Crystals that contain niobium compared by mean nearest-neighbour distance and minimum direct gap

The table lists mean nearest-neighbour distance and minimum direct gap for 8 crystals that contain niobium. All values were calculated with r2SCANh in VASP.

| crystal | mean nearest-neighbour distance (Å) | minimum direct gap (eV) |
|---|---|---|
| KNbO3 (R3m) | 2.06 | 4.475 |
| Ca2NbAlO6 (Fm-3m) | 2.04 | 4.349 |
| Sr2NbAlO6 (Fm-3m) | 2.08 | 4.339 |
| NbAlPb2O6 (Fm-3m) | 2.10 | 4.062 |
| Mg2NbAlO6 (Fm-3m) | 2.01 | 3.235 |
| NbRuAs (half-Heusler) | 2.56 | 2.544 |
| NbRuP (half-Heusler) | 2.51 | 2.469 |
| NbRuSb (half-Heusler) | 2.66 | 2.352 |

The minimum direct gap and the mean nearest-neighbour distance tend to move in opposite directions. Crystals with a larger minimum direct gap mostly have a smaller mean nearest-neighbour distance. KNbO3 goes against this trend. Its minimum direct gap is larger than that of Mg2NbAlO6, 4.475 eV against 3.235 eV. Yet its mean nearest-neighbour distance is larger, 2.06 Å against 2.01 Å. The series NbRuP 2.51 Å, NbRuAs 2.56 Å, NbRuSb 2.66 Å changes one element, moving down its group. The mean nearest-neighbour distance increases every time.